## Computed change in volume per atom, distance to the site's neighbours and substitution energy for point defects in crystals that contain sulfur

Each row of the table is one of 19 point defects in crystals that contain sulfur, and the columns give the change in volume per atom, distance to the site's neighbours and substitution energy. These values were obtained by calculation with SevenNet-l3i5 in SevenNet.

```
crystal	crystal structure	defect	change in volume (%)	mean distance to neighbours (Å)	substitution energy (eV)
ZnS	wurtzite	P-doped, cell of 36 atoms	0.579	2.32	1.8
CdS	rock salt	Mn-doped, cell of 32 atoms	-0.856	2.66	0.0
TaInS2	P-6m2	Br-doped, cell of 36 atoms	0.917	2.62	0.8
TiSn3SeS7	Cm	In-doped, cell of 24 atoms	-0.160	2.65	0.2
Zn2CdSeS2	P3m1	Li-doped, cell of 24 atoms	-2.345	2.44	-0.7
Hf2SN2	P6_3/mmc	As-doped, cell of 30 atoms	0.731	2.97	2.0
MnS	R-3m	Cd-doped, cell of 28 atoms	2.823	2.68	0.5
Cu2ZnSnS4	I-4	Ge-doped, cell of 32 atoms	-1.685	2.30	0.1
Cr4AlCuS8	F-43m	Mn-doped, cell of 28 atoms	0.430	2.45	0.6
Pb4Se3S	P4/mmm	As-doped, cell of 32 atoms	-0.591	3.05	1.1
SrCu2S2	I4/mmm	N-doped, cell of 25 atoms	-1.375	2.04	2.6
Pb2SeS	R-3m	Te-doped, cell of 28 atoms	1.242	3.19	0.4
Ga2Ag2TeS3	C2	P-doped, cell of 32 atoms	0.108	2.39	1.0
Mg3Pb4Se4S3	R3m	Sb-doped, cell of 42 atoms	1.311	3.05	1.8
Zn3CdTeS3	P3m1	Cl-doped, cell of 32 atoms	-0.468	2.77	-0.9
ZrSiS	Cmme	P-doped, +1.6% biaxial strain in the (110) plane, cell of 24 atoms	0.233	2.68	1.0
KInP2S7	C2	Ge-doped, cell of 33 atoms	2.419	2.24	0.3
In5AgSe4S4	P-42m	N-doped, cell of 28 atoms	-3.018	2.09	2.9
CdS2	Pa-3	Br-doped, cell of 24 atoms	2.105	2.78	0.1
```

It is worth checking whether distance to the site's neighbours and substitution energy are related. In this table they show no clear connection.

These are neutral defects. Their energies are for exchanging atoms with the pure elements.